Please find below the maximum zone-centre phonon frequency without LO shift, elastic constant C44 and elastic constant C13 of 15 crystals of space group R-3m, which I calculated with MACE-MPA-0 in MACE.

| crystal | max. phonon at Γ, no LO shift (cm⁻¹) | C44 (GPa) | C13 (GPa) |
|---|---|---|---|
| Zr2HfNbO8 | 590.8 | 154.78 | 223.1 |
| Pt3Ru2 | 222.6 | 63.42 | 174.3 |
| Fe2Co4SiSb | 354.8 | 56.94 | 125.0 |
| Sc4VN5 | 634.7 | 142.35 | 103.6 |
| Y3Ga2N5 | 567.1 | 41.47 | 85.9 |
| TiNbAl3Co3 | 407.3 | 51.31 | 78.1 |
| LuYAu6 | 138.3 | 8.57 | 71.7 |
| Co2Ag3 | 187.4 | 30.39 | 61.9 |
| Zn4CdAu2Pt | 158.5 | 2.78 | 60.4 |
| CaLaPO | 454.8 | 49.89 | 50.9 |
| Ca2HgB2O6 | 1177.4 | 3.20 | 45.7 |
| ZnPb3Se4 | 166.3 | 18.57 | 40.9 |
| ZnPb3Te4 | 127.3 | 11.15 | 32.3 |
| Li4AlAgPt2 | 458.1 | 14.62 | 32.0 |
| Li7AgO4 | 796.1 | 7.66 | 21.7 |

Crystals with a higher elastic constant C13 tend, on the whole, to have a higher elastic constant C44 as well. An exception can be seen in Zn4CdAu2Pt, whose elastic constant C13 (60.4 GPa) is higher than that of Li4AlAgPt2 (32.0 GPa), while its elastic constant C44 (2.78 GPa) is lower than that of Li4AlAgPt2 (14.62 GPa).

Likewise, LuYAu6 has a higher elastic constant C13 than CaLaPO, at 71.7 GPa against 50.9 GPa, but a lower elastic constant C44, at 8.57 GPa against 49.89 GPa. The elastic constant C44 ranges from 2.78 GPa for Zn4CdAu2Pt to 154.78 GPa for Zr2HfNbO8. Taking separately the 3 crystals that contain zinc, I find a mean elastic constant C44 of 10.83 GPa, compared with 52.05 GPa for the other crystals. Please bear in mind that some of these crystals exist only on paper, and calculations of this kind cannot show whether all of them can be made.